Young's modulus, density and mean nearest-neighbour distance for crystals of four elements

The table below covers 14 crystals of four elements. For each one it gives the Young's modulus, density and mean nearest-neighbour distance as I computed them with PET-OMAD-S+D3(BJ) in UPET 0.3.1.

| crystal | structure | Young's modulus (GPa) | density (g/cm³) | mean nearest-neighbour distance (Å) |
|---|---|---|---|---|
| Cs2Pb2Br3Cl3 | Fmmm | 23 | 4.67 | 3.049 |
| Cd2Hg2Te3S | Pm | 33 | 7.03 | 2.644 |
| Mg2Cd2Te3Se | Fmm2 | 30 | 4.95 | 2.643 |
| Mg4AsBr4Cl | P-6 | 25 | 3.33 | 2.559 |
| Al8Sb6AsP | Amm2 | 76 | 4.17 | 2.514 |
| Al4TeSeS2 | P3m1 | 50 | 3.42 | 2.423 |
| Y2Sc3InN6 | C2/m | 308 | 5.84 | 2.239 |
| SiGeSe2S2 | P1 | 44 | 3.99 | 2.198 |
| YSc2AlN4 | Cmme | 367 | 4.87 | 2.181 |
| YSc5GaN7 | Cm | 337 | 5.14 | 2.178 |
| AlGa2BP4 | P-42m | 131 | 3.61 | 2.133 |
| AlGaInN3 | P3m1 | 208 | 5.76 | 1.940 |
| AlGaInN3 | P2_1 | 222 | 5.83 | 1.934 |
| ScAl4InN6 | Cm | 213 | 4.22 | 1.913 |

The Young's modulus and the mean nearest-neighbour distance run against each other fairly well: a higher Young's modulus mostly means a smaller mean nearest-neighbour distance, with some exceptions. I'd point to Y2Sc3InN6 and AlGa2BP4 as one exception. The Young's modulus is 308 GPa for Y2Sc3InN6 and 131 GPa for AlGa2BP4, while the mean nearest-neighbour distance is 2.239 Å for Y2Sc3InN6 and 2.133 Å for AlGa2BP4, so the mean nearest-neighbour distance of Y2Sc3InN6 is larger despite its higher Young's modulus. I get a mean Young's modulus of 337 GPa for the 3 crystals that contain yttrium and 96 GPa for all others. I get the highest Young's modulus for YSc2AlN4, 367 GPa, and the lowest Young's modulus for Cs2Pb2Br3Cl3, 23 GPa.